### Computed ionisation energy, minimum direct gap and electron affinity for films that contain cadmium

We worked through 7 films that contain cadmium in GPAW, computing the ionisation energy, minimum direct gap and electron affinity of each with PBE0@PBE, and the results went into the table below. The structures we used had already been relaxed with PBE, a different method from the one used here.

| crystal | crystal structure | film | ionisation energy (eV) | minimum direct gap (eV) | electron affinity (eV) |
|---|---|---|---|---|---|
| CaCd2As2(11-20) | P-3m1 | 6.7 Å | 5.052 | 1.3 | 3.71 |
| CdSn2O3(100) | C2/m | 4.6 Å | 5.357 | 2.5 | 2.92 |
| CdSe2(001) | Pa-3 | 13.5 Å | 5.848 | 2.3 | 3.77 |
| CdTe(110) | zinc blende | 9.4 Å | 6.147 | 2.7 | 3.43 |
| ZnCd2Te2S(010) | Cm | 6.6 Å | 6.432 | 3.1 | 3.30 |
| ZrCdSeC(11-20) | P3m1 | 8.0 Å | 5.268 | 2.5 | 3.09 |
| CdZnS2(11-20) | R3m | 4.0 Å | 7.239 | 4.1 | 3.09 |

When we lined up ionisation energy against minimum direct gap, the crystals with a higher ionisation energy mostly had a larger minimum direct gap too, though not in every case. One exception was CdSe2(001) against ZrCdSeC(11-20). CdSe2(001) had the higher ionisation energy (5.848 eV against 5.268 eV), yet its minimum direct gap was smaller, 2.3 eV against 2.5 eV. For ionisation energy, the range ran from 5.052 eV for CaCd2As2(11-20) up to 7.239 eV for CdZnS2(11-20).